## Computed minimum direct gap, effective hole mass and effective electron mass for a set of crystals of three elements

Values of minimum direct gap, effective hole mass and effective electron mass are given for 11 crystals of three elements. They were obtained from BLYP calculations run in VASP 6.6.1. Crystal structures were relaxed beforehand with PBEsol. Unlike the other columns, the mean atomic mass requires no calculation beyond the formula.

```
crystal    structure  minimum direct gap (eV)  mean atomic mass (u)  hole mass (mₑ)  electron mass (mₑ)
YCuSe2        P2_1/c                    0.954                    78           0.321                0.26
Ga5AsP4          R3m                    1.293                    55           0.201                0.10
Al5Ga2As7         C2                    1.475                    57           0.198                0.09
AlIn3O6           R3                    2.084                    47           2.598                0.23
PbTeO3        P2_1/m                    2.367                    77           1.307                2.05
Al5AsP4          R3m                    2.441                    33           0.383                0.35
CaTeO3        P2_1/m                    2.945                    43           6.440                1.04
Si3SnO8         P3m1                    3.165                    28           2.198                0.80
ZrSi3O8         P3m1                    4.556                    25           1.721                0.71
Si3GeO8         P3m1                    4.777                    24           1.832                0.59
Li5BrCl4        R-3m                    5.428                    26           0.863                0.47
```

Of the crystals listed, Li5BrCl4 has the largest minimum direct gap (5.428 eV) and YCuSe2 the smallest (0.954 eV). A larger minimum direct gap mostly goes with a lower mean atomic mass in these crystals. A deviation: PbTeO3 has minimum direct gap 2.367 eV and mean atomic mass 77 u, while Ga5AsP4 has minimum direct gap 1.293 eV and mean atomic mass 55 u. Although the minimum direct gap of PbTeO3 is larger, its mean atomic mass is higher.